Numerical experiment: shear modulus, lattice parameter a and bulk modulus of crystals of space group P3m1 that contain nitrogen

For each of 10 crystals of space group P3m1 that contain nitrogen, the shear modulus, lattice parameter a and bulk modulus were calculated with PET-OMAD-S in UPET 0.3.1 and entered in the table below.

<table>
<tr><th>crystal</th><th>shear modulus (GPa)</th><th>a (Å)</th><th>bulk modulus (GPa)</th></tr>
<tr><td>Ga3As2N</td><td>36.2</td><td>3.7410</td><td>81.8</td></tr>
<tr><td>YInN2</td><td>34.5</td><td>3.7003</td><td>117.6</td></tr>
<tr><td>In6PN5</td><td>40.7</td><td>3.6124</td><td>112.8</td></tr>
<tr><td>InBPN</td><td>65.2</td><td>3.3512</td><td>131.4</td></tr>
<tr><td>GaB3As2N2</td><td>66.1</td><td>3.1447</td><td>169.2</td></tr>
<tr><td>HfNb2CN2</td><td>142.2</td><td>3.1393</td><td>264.9</td></tr>
<tr><td>Al2InB3N6</td><td>108.1</td><td>2.9025</td><td>224.3</td></tr>
<tr><td>ZrNb2Mo3N6</td><td>175.9</td><td>2.8924</td><td>304.1</td></tr>
<tr><td>TiW3C2N2</td><td>199.1</td><td>2.8816</td><td>324.6</td></tr>
<tr><td>AlB2N3</td><td>194.5</td><td>2.7386</td><td>282.3</td></tr>
</table>

- Sorting the table by shear modulus shows the lattice parameter a decreasing for the most part.
- An exception is Ga3As2N: its shear modulus is higher than that of YInN2 (36.2 GPa against 34.5 GPa), yet its lattice parameter a is larger (3.7410 Å against 3.7003 Å).
- The lattice parameter a ranges from 2.7386 Å for AlB2N3 to 3.7410 Å for Ga3As2N.

Calculations such as these leave open whether all of the crystals can be produced. Some exist only on paper.